# Band gap, electron affinity and ionisation energy of films that contain phosphorus

We calculated band gap, electron affinity and ionisation energy for 6 films that contain phosphorus with HSEsol, using the unnamed plane-wave code. The table gives the results. Structural relaxation preceded these calculations and was done with PBEsol.

| crystal | crystal structure | film | band gap (eV) | electron affinity (eV) | ionisation energy (eV) |
|---|---|---|---|---|---|
| GaAlP2(11-20) | R3m | 5.8 Å | 1.0 | 5.0 | 6.0 |
| Al4SbAsP2(11-20) | R3m | 8.0 Å | 1.4 | 4.2 | 5.6 |
| Ga5As3P2(11-20) | R3m | 7.9 Å | 1.6 | 3.9 | 5.5 |
| Ga2In3As2P3(11-20) | R3m | 8.2 Å | 1.7 | 3.8 | 5.5 |
| In2TlP3(11-20) | P3m1 | 6.3 Å | 1.1 | 4.4 | 5.5 |
| Ga4Sb2AsP(11-20) | – | 8 Å, P at the surface | 1.4 | 3.9 | 5.2 |

The band gap ranges from 1.0 eV for GaAlP2(11-20) to 1.7 eV for Ga2In3As2P3(11-20). A larger band gap generally goes with a smaller electron affinity in this set.